### Mean nearest-neighbour distance and maximum zone-centre phonon frequency without LO shift of crystals of space group Cmmm, calculated values

We report the mean nearest-neighbour distance and maximum zone-centre phonon frequency without LO shift of 9 crystals of space group Cmmm. Each value was calculated with PBEsol, as implemented in Quantum ESPRESSO 7.5.

```
crystal	mean nearest-neighbour distance (Å)	max. phonon at Γ, no LO shift (cm⁻¹)
TiCO4	1.714	874.75
ZrGe3O8	1.917	814.96
HfTi3O8	1.959	797.50
ScAsO4	1.886	782.90
HfSn3O8	2.069	751.72
Ca2OF2	2.283	579.54
TiSi	2.623	364.62
Mg3ZnSe4	2.680	317.98
TlBiBr4	2.903	156.75
```

Where the maximum zone-centre phonon frequency without LO shift is higher, the mean nearest-neighbour distance is usually smaller. The trend does not hold for ZrGe3O8 and ScAsO4. Although the maximum zone-centre phonon frequency without LO shift of ZrGe3O8 is higher (814.96 cm⁻¹ compared with 782.90 cm⁻¹), its mean nearest-neighbour distance is larger, at 1.917 Å against 1.886 Å. The largest mean nearest-neighbour distance in the set belongs to TlBiBr4, at 2.903 Å, while TiCO4 has the smallest mean nearest-neighbour distance, at 1.714 Å.